Calculated change in volume per atom and distance to the site's neighbours of point defects in crystals that contain zirconium

The calculations covered 7 point defects in crystals that contain zirconium. They were done in UPET with PET-OMAD-S. The table records the change in volume per atom and distance to the site's neighbours for each.

| crystal | crystal structure | defect | change in volume (%) | mean distance to neighbours (Å) |
|---|---|---|---|---|
| ZrHf2N2 | R-3m | 25% Ti | -1.8 | 2.21 |
| ZrNb3C4 | R-3m | Ti-doped, cell of 32 atoms | -1.3 | 2.23 |
| Zr2As3P | Pm | 25% Hf | -0.4 | 2.79 |
| ZrNi2 | cubic Laves | Hf-doped, cell of 24 atoms | -0.2 | 2.87 |
| Zr2Hf5NbN8 | Pm | 12.5% O | 0.2 | 2.34 |
| ZrHfN2 | C2/m | 6.25% C | 0.5 | 2.25 |
| ZrTiVN3 | P3m1 | 8.33% C | 0.5 | 2.10 |

The distance to the site's neighbours ranged from 2.10 Å for ZrTiVN3 with 8.33% C to 2.87 Å for Hf-doped ZrNi2. Change in volume per atom and distance to the site's neighbours showed no clear relation in this table.